This file covers 15 crystals that contain tellurium. Their mean nearest-neighbour distance, density and formation energy are results of calculations with PET-OMat-S in UPET 0.3.1, not measured values. Unlike the other columns, the mean atomic mass is obtained from the formula alone.

```
crystal               mean atomic mass (u)  mean nearest-neighbour distance (Å)  density (g/cm³)  formation energy (eV/atom)
K5AgTe3 (P-62m)                         76                                 3.18            2.814                       -0.81
Na2Te (antifluorite)                    58                                 3.18            2.921                       -0.95
ScAlCdTe2S2 (C2)                        72                                 2.46            3.897                       -0.89
Zn6Te2Se3S (P3m1)                       76                                 2.49            5.077                       -0.61
Mg2ZnTe3 (P-3m1)                        83                                 2.95            5.303                       -0.58
MgMnTe2 (P-3m1)                         84                                 2.94            5.383                       -0.46
Ge2Sn2TeSe3 (Cm)                        93                                 2.73            5.544                       -0.29
ZnPb2Te2S (P3m1)                       128                                 2.80            5.894                       -0.32
MgCdHg2Te3S (Amm2)                     119                                 2.71            5.938                       -0.42
Ag2HgGeTe3Se (Aem2)                    119                                 2.64            6.206                       -0.14
ScGe2SbTe2 (P4mm)                       95                                 2.95            6.445                       -0.31
SnPb2TeS2 (Imm2)                       121                                 2.97            6.839                       -0.42
ZnHg4Te3S2 (R3m)                       131                                 2.67            6.962                       -0.18
Zr2TeSe (Amm2)                          97                                 2.79            7.299                       -1.03
Bi2TeSe (R-3m)                         156                                 3.11            8.510                       -0.12
```

Values of the formation energy lie between -1.03 eV/atom, for Zr2TeSe, and -0.12 eV/atom, for Bi2TeSe. A higher formation energy goes, for most of the crystals, with a higher mean atomic mass. One case that departs from this is Zn6Te2Se3S, whose formation energy of -0.61 eV/atom exceeds the -1.03 eV/atom of Zr2TeSe, while its mean atomic mass of 76 u is lower than the 97 u of Zr2TeSe. The 3 crystals that contain germanium have a mean formation energy of -0.25 eV/atom, compared with -0.57 eV/atom for the others.